For 10 point defects in crystals that contain tantalum, the change in volume per atom, distance to the site's neighbours, maximum atomic spin moment and maximum gap near the Fermi level below were calculated with r2SCAN+D3(BJ) using the unnamed plane-wave code.

```
crystal     crystal structure                      defect  change in volume (%)  mean distance to neighbours (Å)  max. spin moment of an atom (μB)  max. gap near the Fermi level (eV)
TaBiO4                    P-1   P-doped, cell of 24 atoms                 5.302                            2.512                              0.53                               1.143
Ba3SrTa2O9             P6_3/m  Cl-doped, cell of 30 atoms                 2.580                            3.039                              0.18                               3.409
CaTa4O11               P6_322  Hf-doped, cell of 32 atoms                 1.914                            2.067                              0.41                               3.332
ScTaO4                   P2/c                      25% Hf                 1.629                            2.083                              0.16                               4.521
LiTaO3                    R3c                      25% Te                 1.169                            2.045                              0.17                               2.275
K2TaSbO6                Fm-3m   N-doped, cell of 40 atoms                 0.652                            2.002                              0.59                               2.419
Ba2ScTaO6              P4/mmm   N-doped, cell of 40 atoms                 0.447                            1.984                              0.52                               1.365
Ta2VO6               P4_2/mnm   F-doped, cell of 36 atoms                 0.443                            2.188                              2.22                               0.288
Ta2O5                    C2/c                    12.5% Ir                −0.764                            1.956                              0.89                               1.594
Ba2LaTaO6                 R-3  Ti-doped, cell of 40 atoms                −0.945                            1.974                              0.14                               3.680
```

The largest maximum atomic spin moment belongs to F-doped Ta2VO6 (2.22 μB), the smallest maximum atomic spin moment to Ti-doped Ba2LaTaO6 (0.14 μB). Where the maximum gap near the Fermi level is larger, the maximum atomic spin moment is mostly smaller. Against this, Hf-doped CaTa4O11 has a larger maximum gap near the Fermi level than LiTaO3 with 25% Te (3.332 eV against 2.275 eV) but a larger maximum atomic spin moment (0.41 μB against 0.17 μB).